Calculated values: mean nearest-neighbour distance and transverse speed of sound of crystals of four elements

Calculations with PET-OMat-S, performed in UPET, provide the mean nearest-neighbour distance and transverse speed of sound of the 13 crystals of four elements shown below. The mean atomic mass is not a calculated result but follows directly from the chemical formula.

```
crystal	structure	mean nearest-neighbour distance (Å)	transverse speed of sound (km/s)	mean atomic mass (u)
LaZn3SiPb	P6_3/mmc	2.91	1.23	95
Al3Ga2InTe6	Cm	2.89	1.69	92
RhIrWMo	Pmmm	2.76	3.12	144
Mg5HgTe5S	Cm	2.71	1.75	83
Sn4TeSe2S5	Cm	2.66	2.11	77
MgSnSbP	I2_12_12_1	2.65	2.23	74
Ti2NbCo4Ag	P2/m	2.49	2.47	67
Ta2NbCrP4	Pmm2	2.46	3.50	79
ZrNiPt2Si4	Pm	2.44	1.93	82
Sr3CdFe2O6	C2/m	2.19	2.94	49
Ti4CrWN6	C2/m	2.09	3.94	43
TaNbCr2C2	P3m1	2.05	3.27	67
AlGaInN3	Cm	1.97	4.04	42
```

As a rule, though with some exceptions, the transverse speed of sound is lower for crystals whose mean nearest-neighbour distance is larger. Compared with ZrNiPt2Si4, RhIrWMo has a larger mean nearest-neighbour distance (2.76 Å versus 2.44 Å) but a higher transverse speed of sound (3.12 km/s versus 1.93 km/s), contrary to the general pattern. At 4.04 km/s, AlGaInN3 has the highest transverse speed of sound in the table, and LaZn3SiPb, at 1.23 km/s, has the lowest.